Calculated elastic constant C11, shear modulus and density of crystals that contain mercury

Calculations with PET-MAD-S 1.6+D3(BJ) in UPET 0.3.1 provide the elastic constant C11, shear modulus and density of the 8 crystals that contain mercury shown in the table below.

```
crystal      structure  C11 (GPa)  shear modulus (GPa)  density (g/cm³)
MgBeHgS3          P3m1         87                21.06             4.46
Zn2CdHgS4          R3m         95                20.05             5.36
Cd3Hg2Se2S3        R3m         78                13.04             6.19
Zn2CdHgSe4         R3m         83                19.58             6.20
Cd3Hg2Te5          R3m         58                 9.99             6.60
Zn4Hg4Te5S3       P3m1         70                17.82             6.71
Hg4Te3Se           R3m         61                10.07             7.84
Hg2TeSe            R3m         63                11.64             7.87
```

As a rule, though with some exceptions, the crystals with a higher elastic constant C11 are those with a lower density. Hg2TeSe departs from this tendency. Its elastic constant C11 is higher than that of Cd3Hg2Te5 (63 GPa against 58 GPa), yet its density is higher (7.87 g/cm³ against 6.60 g/cm³).